This table collects calculated density of states near the Fermi level, mean nearest-neighbour distance and density for 14 crystals that contain hafnium. The calculations used PBE and were carried out in VASP. Compared with measurement, PBE usually gives slightly larger volumes and correspondingly slightly lower densities.

| crystal | DOS within 0.2 eV of the Fermi level (states/eV per atom) | mean nearest-neighbour distance (Å) | density (g/cm³) |
|---|---|---|---|
| HfTaW (Imma) | 1.09 | 2.864 | 15.67 |
| Hf2N (rutile) | 0.43 | 2.231 | 13.26 |
| Hf2Ni (I4/mcm) | 0.99 | 2.693 | 12.83 |
| Hf3NbN4 (C2/m) | 0.33 | 2.229 | 12.38 |
| HfTiWN3 (P3m1) | 0.48 | 2.176 | 11.92 |
| Hf2TaVC2 (Cm) | 0.66 | 2.150 | 11.77 |
| Hf2TiCN2 (Imm2) | 0.32 | 2.217 | 10.86 |
| Hf3VB4 (Pm) | 0.47 | 2.132 | 10.83 |
| ZrHf4PC4 (R3m) | 0.15 | 2.336 | 10.75 |
| HfPbSbN (P3m1) | 0.42 | 2.463 | 9.06 |
| HfCr3N4 (Pm-3m) | 0.31 | 2.149 | 8.17 |
| HfTi3N4 (C2/m) | 0.42 | 2.123 | 7.71 |
| HfWSe8 (P422) | 0.29 | 2.594 | 7.05 |
| HfV2O6 (C222) | 0.24 | 1.800 | 3.35 |

The density mostly increases along with the density of states near the Fermi level, with some exceptions. Compare Hf3VB4 and Hf3NbN4: the density of states near the Fermi level is 0.47 states/eV per atom for Hf3VB4 and 0.33 states/eV per atom for Hf3NbN4, so Hf3VB4 has the higher density of states near the Fermi level. Its density is nevertheless lower, at 10.83 g/cm³ against 12.38 g/cm³. Of the crystals in the table, HfTaW has the highest density, at 15.67 g/cm³, and HfV2O6 has the lowest density, at 3.35 g/cm³.